### Computed band gaps for crystals that contain oxygen

We calculated the band gaps of 8 crystals that contain oxygen with HSE06, running the calculations in VASP. The table gathers the results. Before these calculations, the crystal structures had been relaxed with a different method, r2SCAN. Note the difference in origin: the mean atomic mass follows from the formula, not from the calculations.

| crystal | structure | mean atomic mass (u) | band gap (eV) |
|---|---|---|---|
| BaZr2PbO6 | P4/mmm | 62.30 | 4.58 |
| Ba2MgMoO6 | Fm-3m | 49.09 | 3.42 |
| HfSiGe2O8 | C2/m | 39.99 | 4.37 |
| ZnGa2GeO6 | P-6m2 | 37.34 | 0.00 |
| ScGaO3 | R-3c | 32.54 | 4.97 |
| SiGeO4 | P321 | 27.45 | 5.88 |
| Mg3ZnSi2O8 | R-3m | 23.03 | 5.74 |
| SiO2 | rutile | 20.03 | 7.67 |

Start by finding the ends of the range. SiO2 has the largest band gap in the table, 7.67 eV, and ZnGa2GeO6 has the smallest band gap, 0.00 eV. A crystal with a larger band gap will, more often than not, have a lower mean atomic mass. BaZr2PbO6 and ZnGa2GeO6 run against this tendency. BaZr2PbO6 has the larger band gap of the two (4.58 eV and 0.00 eV), while its mean atomic mass is higher (62.30 u and 37.34 u). Group the crystals by whether they contain silicon. The 4 that do have a mean band gap of 5.92 eV, the others one of 3.24 eV.